# Crystals that contain hafnium: band gaps

Calculated with PBE0@PBE in GPAW 26.7.0, the band gaps of 9 crystals that contain hafnium are collected in the table below. PBE+D3(BJ) was used beforehand to relax the crystal structures. Mean atomic masses in the table follow from the formulas and are not results of the calculations.

```
crystal           band gap (eV)  mean atomic mass (u)
HfCl4 (P2/c)                6.2                    64
HfNCl (Pmmn)                4.0                    76
ZrHfS6 (Pm)                 2.7                    58
Hf3SnS8 (P-3m1)             2.4                    76
HfS2 (CdI2 type)            2.4                    81
ZrHf3S8 (P-3m1)             2.3                    74
HfSnSe2S2 (P3m1)            2.0                    87
Hf2Se3S (Cm)                1.8                   104
HfSeS (Pm)                  1.8                    97
```

Band gap averages 1.9 eV among the 3 crystals that contain selenium and 3.3 eV among the others. Crystals with a larger band gap mostly have a lower mean atomic mass. Not every pair follows this. For HfNCl, the band gap is larger than for ZrHf3S8 (4.0 eV against 2.3 eV), but the mean atomic mass is higher (76 u against 74 u).